Table of maximum zone-centre phonon frequency without LO shift and volume per atom for crystals of space group Imm2

The following table gives maximum zone-centre phonon frequency without LO shift and volume per atom for 10 crystals of space group Imm2. Each value is a calculated one. The method is PET-OMat-S, and the program is UPET 0.3.1.

| crystal | max. phonon at Γ, no LO shift (cm⁻¹) | volume per atom (Å³) |
|---|---|---|
| Ga2Se2S | 366.32 | 25.4 |
| SrAl2In2 | 285.84 | 26.0 |
| Ga7Sb4P3 | 320.75 | 25.9 |
| TiVWN3 | 591.91 | 9.6 |
| Ga7As2P3N2 | 467.69 | 18.7 |
| AlIn2As3 | 327.12 | 27.4 |
| LaYAl2Si2 | 442.73 | 21.7 |
| ZrNb2CN2 | 624.56 | 11.6 |
| CuAuSn2 | 213.46 | 21.7 |
| ZrCrMoN3 | 834.53 | 10.5 |

The smallest volume per atom belongs to TiVWN3 (9.6 Å³). The largest belongs to AlIn2As3 (27.4 Å³). The volume per atom tends to fall as the maximum zone-centre phonon frequency without LO shift rises. When the maximum zone-centre phonon frequency without LO shift is higher, the volume per atom is mostly smaller. AlIn2As3 and CuAuSn2 go against this trend. AlIn2As3 has the higher maximum zone-centre phonon frequency without LO shift of the two, 327.12 cm⁻¹ against 213.46 cm⁻¹. Yet its volume per atom is larger: 27.4 Å³ against 21.7 Å³. Crystals that contain nitrogen number 4. On average their volume per atom is 12.6 Å³, against 24.7 Å³ for the others.